# Record of mean nearest-neighbour distance and surface energy for films that contain iron

The table below lists the mean nearest-neighbour distance and surface energy of 8 films that contain iron, all calculated with PET-OMat-S in UPET 0.3.1.

```
crystal	crystal structure	film	mean nearest-neighbour distance (Å)	surface energy (J/m²)
Fe2Ni3Ru(110)	P4/mmm	5.3 Å	2.483	2.45
FeCo(010)	Cmmm	8.0 Å	2.417	2.30
AlFe2Co3(110)	P4/mmm	4.0 Å	2.371	2.15
ScTaFe2(110)	Heusler	6.4 Å	2.586	2.15
FeCoPd(100)	I4mm	5.8 Å	2.407	1.77
Al5FeCu4(010)	C2/m	8.0 Å	2.468	1.40
FeAs2(010)	Pnnm	9.0 Å	2.337	1.13
FeSbTe(001)	P2_1/c	11.7 Å	2.489	0.68
```

The largest mean nearest-neighbour distance in the table was found for ScTaFe2(110), at 2.586 Å. The smallest mean nearest-neighbour distance was that of FeAs2(010), at 2.337 Å. No clear relation between the surface energy and the mean nearest-neighbour distance was seen in this table.